## Table of crystals of space group P31m with their birefringence and band gap

Each row of the table belongs to one of 7 crystals of space group P31m and shows its birefringence and band gap, as the unnamed code calculates them with r2SCAN.

| crystal | birefringence, extraordinary less ordinary index | band gap (eV) |
|---|---|---|
| Be5CdTe6 | 0.021 | 2.387 |
| Al2Ga3InN6 | 0.026 | 2.564 |
| Al3Ga2InN6 | 0.042 | 2.625 |
| Mg5CdTe6 | 0.019 | 2.726 |
| AlGa5N6 | 0.033 | 2.753 |
| Al5InN6 | 0.047 | 3.605 |
| Al5GaN6 | 0.043 | 4.404 |

The birefringence and the band gap tend to rise together: a higher birefringence usually comes with a larger band gap. Compare Al2Ga3InN6 with Mg5CdTe6: the birefringence is 0.026 for Al2Ga3InN6 and 0.019 for Mg5CdTe6, while the band gap is 2.564 eV and 2.726 eV. So the crystal with the higher birefringence here has the smaller band gap.